Elastic constant C13, elastic constant C11 and mean nearest-neighbour distance across crystals of space group R-3m

Below are elastic constant C13, elastic constant C11 and mean nearest-neighbour distance of 6 crystals of space group R-3m. All values come from PET-MAD-S 1.6 calculations in UPET.

| crystal | C13 (GPa) | C11 (GPa) | mean nearest-neighbour distance (Å) |
|---|---|---|---|
| Ta2Nb2MoC5 | 204.90 | 423.03 | 2.219 |
| Ti4NbN5 | 194.98 | 432.25 | 2.123 |
| Hf3Ti4N7 | 174.20 | 423.10 | 2.177 |
| Cd2SeS | 51.58 | 115.38 | 2.765 |
| Al7Tl | 44.93 | 107.57 | 2.821 |
| Y2CF | 22.23 | 180.19 | 2.498 |

Without exception, sorting by mean nearest-neighbour distance reverses the order obtained by sorting by elastic constant C11. The elastic constant C11 ranges from 107.57 GPa for Al7Tl to 432.25 GPa for Ti4NbN5.